Listed here are 13 point defects in crystals that contain titanium with their defect formation energy and density of states near the Fermi level. All values were calculated with PBEsol in VASP.

\begin{tabular}{lrrrr}
\hline
crystal & crystal structure & defect & defect formation energy (eV) & DOS within 0.4 eV of the Fermi level (states/eV per atom) \\
\hline
TiSi & Pnma & O interstitial, cell of 33 atoms & -1.41 & 0.45 \\
Ti6Ni16Ge7 & Fm-3m & Ni interstitial, cell of 30 atoms & -0.31 & 0.67 \\
ZrTiSi2 & Pmn2\_1 & Zr-on-Ti antisite, cell of 32 atoms & -0.18 & 0.35 \\
Ti3NbSi2C2 & Pmm2 & Si-on-Nb antisite, cell of 32 atoms & 0.28 & 0.57 \\
Ti2AlCu & Pmmm & Ti-on-Al antisite, cell of 32 atoms & 1.15 & 0.99 \\
TiGa3 & I4/mmm & Ga vacancy (site 2 of 2), cell of 35 atoms & 1.26 & 0.48 \\
HfTiSiGe & Pm & Ti-on-Ge antisite (next to 4 Hf, 2 Si and 3 Ti), cell of 32 atoms & 2.43 & 0.49 \\
TiFeO3 & R-3 & Fe interstitial, cell of 41 atoms & 2.43 & 0.39 \\
ZrTiNbN3 & Imm2 & Zr vacancy, cell of 29 atoms & 2.88 & 0.36 \\
ZrTiN2 & P-6m2 & N vacancy, cell of 35 atoms & 3.18 & 0.33 \\
HfTiN2 & Pmmn & N vacancy (next to 2 Hf and 4 Ti), cell of 31 atoms & 3.34 & 0.38 \\
TiNbAlC & P-3m1 & Ti vacancy, cell of 31 atoms & 6.01 & 0.56 \\
TiSe & Pnma & Ti-on-Se antisite, cell of 32 atoms & 7.33 & 0.75 \\
\hline
\end{tabular}

In this set of crystals, the density of states near the Fermi level does not follow the defect formation energy in any clear way. At 7.33 eV, the defect formation energy of the Ti-on-Se antisite in TiSe is the highest in the table, while the O interstitial in TiSi has the lowest, -1.41 eV. All defects here carry no charge. Their energies refer to atoms exchanged with the pure elements.